Crystals that contain vanadium: mean nearest-neighbour distance, elastic constant C12 and density of states near the Fermi level

I ran LDA calculations in CP2K for 6 crystals that contain vanadium, and the table gives the resulting mean nearest-neighbour distance, elastic constant C12 and density of states near the Fermi level.

```
crystal,mean nearest-neighbour distance (Å),C12 (GPa),DOS within 0.2 eV of the Fermi level (states/eV per atom)
VSi2 (P6_222),2.455,63,0.571
VC (rock salt),2.045,150,0.527
VSe (rock salt),2.571,31,1.657
TiVCN (P4/mmm),2.054,234,0.512
VCo2Si2 (I4/mmm),2.276,158,0.686
VB (rock salt),2.104,82,0.259
```

At the upper end of the elastic constant C12 values is TiVCN with 234 GPa. At the lower end is VSe with 31 GPa. On the whole, the mean nearest-neighbour distance runs against the elastic constant C12: where the elastic constant C12 is higher, the mean nearest-neighbour distance is usually smaller. This does not hold for TiVCN and VC. Although the elastic constant C12 of TiVCN is higher (234 GPa compared with 150 GPa), its mean nearest-neighbour distance is larger (2.054 Å compared with 2.045 Å).